# A table of crystals of three elements with effective hole mass, formation energy and density

The effective hole mass, formation energy and density below are computed values. We got them with PBEsol in Quantum ESPRESSO, for 18 crystals of three elements.

| crystal | structure | hole mass (mₑ) | formation energy (eV/atom) | density (g/cm³) |
|---|---|---|---|---|
| ZrHfO4 | R-3m | 0.708 | -3.52 | 8.6 |
| Ti3SiO8 | P3m1 | 1.757 | -2.99 | 1.9 |
| Li2MnF6 | P4_2/mnm | 6.309 | -2.69 | 3.3 |
| Li5BrCl4 | R-3m | 0.819 | -1.85 | 2.5 |
| In2Ge2O7 | C2/m | 1.269 | -1.71 | 5.7 |
| LiNbCl6 | R-3 | 1.402 | -1.45 | 2.8 |
| PbAs2O6 | P-31m | 0.613 | -1.31 | 6.6 |
| Al2CdS4 | spinel | 0.645 | -1.01 | 3.6 |
| Al3GaS6 | R3 | 0.624 | -0.97 | 3.3 |
| Na5Li3Te4 | P-43m | 0.580 | -0.90 | 3.1 |
| TlBiBr4 | Cmmm | 0.507 | -0.87 | 5.2 |
| Y2Ga3N5 | R-3m | 0.655 | -0.74 | 6.7 |
| Al3GaSe6 | R3 | 0.472 | -0.70 | 5.0 |
| TlBiI4 | Cmmm | 0.415 | -0.66 | 5.5 |
| LiZnP | half-Heusler | 0.220 | -0.55 | 3.8 |
| Al6AsP5 | P-4m2 | 0.334 | -0.55 | 2.6 |
| AuIrS2 | R-3m | 0.587 | -0.36 | 10.0 |
| Al2SbAs | P-4m2 | 0.185 | -0.25 | 4.0 |

Put the effective hole mass next to the formation energy. Mostly, when one goes up, the other goes down. Here's an exception. The effective hole mass of LiNbCl6, 1.402 mₑ, is larger than the 0.708 mₑ of ZrHfO4. Even so, the formation energy of LiNbCl6 is higher: -1.45 eV/atom, where ZrHfO4 has -3.52 eV/atom. The effective hole mass runs from 0.185 mₑ for Al2SbAs up to 6.309 mₑ for Li2MnF6.